# Mean nearest-neighbour distance, band gap and elastic constant C12 for a set of crystals that contain sulfur

The table covers 11 crystals that contain sulfur. Their mean nearest-neighbour distance, band gap and elastic constant C12 were not measured but calculated, using r2SCAN as implemented in GPAW 26.7.0.

```
crystal,structure,mean nearest-neighbour distance (Å),band gap (eV),C12 (GPa)
NaLiS,P6_3/mmc,2.580,3.83,28.8
KLiS,P6_3/mmc,2.716,3.38,16.9
GeS2,I-42d,2.230,2.95,-0.5
GeS2,P3_121,2.235,2.26,23.4
HgS,P3_221,2.389,1.76,7.7
Cu2S,Pn-3m,2.126,1.67,72.5
Al3CuAs2S2,P-4m2,2.362,1.61,34.3
Zn2InCuS4,I-42m,2.337,1.21,63.6
TaS,I4_1md,2.502,0.00,153.2
Hg3Se2S,I-4m2,2.635,0.00,33.6
HgS,P6_3mc,2.574,0.00,52.0
```

The elastic constant C12 was highest for TaS and lowest for GeS2 (I-42d), with values of 153.2 GPa and -0.5 GPa. In most pairs of crystals, the one with the larger band gap had the lower elastic constant C12.

Not every pair followed it. Cu2S had a larger band gap than Hg3Se2S (1.67 eV against 0.00 eV), but an elastic constant C12 of 72.5 GPa, which was higher than the 33.6 GPa of Hg3Se2S. NaLiS compared with HgS (P3_221) is an exception too. Although the band gap of NaLiS is larger (3.83 eV against 1.76 eV), its elastic constant C12 is higher: 28.8 GPa against 7.7 GPa.